The following 12 point defects in crystals that contain gold were calculated with PET-OMat-S in UPET 0.3.1, and the table gives their distance to the site's neighbours and substitution energy.

```
crystal    crystal structure                                                              defect  mean distance to neighbours (Å)  substitution energy (eV)
LiAuS                   Fddd                                          Cd-doped, cell of 24 atoms                            2.656                       2.1
La2Au5Pd5              P-3m1                                          Zr-doped, cell of 36 atoms                            3.477                       1.8
Au2S                   Pn-3m                                          Bi-doped, cell of 24 atoms                            2.647                       2.1
LuInAu2              Heusler                                          Pb-doped, cell of 32 atoms                            3.093                       0.7
K3Au3Sb2                R-3m                                          Zn-doped, cell of 32 atoms                            2.625                       0.5
In7Au4Sn               P-43m                                          Pb-doped, cell of 24 atoms                            2.984                       0.4
LiAuSn2                P-3m1                                          In-doped, cell of 36 atoms                            3.073                       0.8
In2CoAu2                P3m1                                          Li-doped, cell of 30 atoms                            2.840                      -0.2
TiAu                  P4/nmm                                          Ag-doped, cell of 32 atoms                            3.009                       0.7
AuPd                    R-3m  Ni-doped, +1% biaxial strain in the (0001) plane, cell of 32 atoms                            2.815                       0.5
BaLaAuSi3               Amm2                                          As-doped, cell of 24 atoms                            2.633                      -0.6
Cu3AuSn4               P-3m1                                          Fe-doped, cell of 32 atoms                            2.669                       0.5
```

In these data the substitution energy is not a useful indicator of the distance to the site's neighbours. In this table the distance to the site's neighbours is largest for Zr-doped La2Au5Pd5 and smallest for Zn-doped K3Au3Sb2, with values of 3.477 Å and 2.625 Å.

Only neutral defects are considered. Atoms are exchanged with the pure elements.